This table gives the surface energy and mean nearest-neighbour distance of 13 films that contain oxygen. All values were calculated with PET-MAD-S 1.6+D3(BJ) using UPET 0.3.1.

\begin{tabular}{lrrrr}
\hline
crystal & crystal structure & film & surface energy (J/m²) & mean nearest-neighbour distance (Å) \\
\hline
LaLuO3(100) & Pnma & 11.8 Å & 1.4 & 2.19 \\
Ba2LaNbO6(010) & C2/m & 9.2 Å & 1.4 & 2.15 \\
SrBi2O6(11-20) & P-31m & 5.6 Å & 1.2 & 2.08 \\
ScInCdO4(11-20) & R3m & 6.8 Å & 1.3 & 2.07 \\
Sr2ZrTiO6(100) & I4/m & 8.4 Å & 1.5 & 2.04 \\
SnO2(001) & rutile & 8.0 Å & 2.4 & 2.00 \\
Ba2MgSO6(110) & Fm-3m & 8.2 Å & 1.5 & 1.93 \\
KBrO3(11-20) & R3m & 8.9 Å & 0.3 & 1.89 \\
Ga2O3(0001) & R-3c & 13.5 Å & 1.5 & 1.89 \\
MgTa2O6(110) & Pmn2\_1 & 8.9 Å & 1.7 & 1.87 \\
HfGeO4(100) & I-4m2 & 5.8 Å & 1.1 & 1.85 \\
CaSeO3(110) & Pnma & 5.2 Å & 0.5 & 1.80 \\
Al2O3(0001) & R-3c & 8.7 Å & 2.1 & 1.79 \\
\hline
\end{tabular}

The surface energy ranges from 0.3 J/m² for KBrO3(11-20) to 2.4 J/m² for SnO2(001). Within this set, the surface energy and the mean nearest-neighbour distance vary without any evident connection.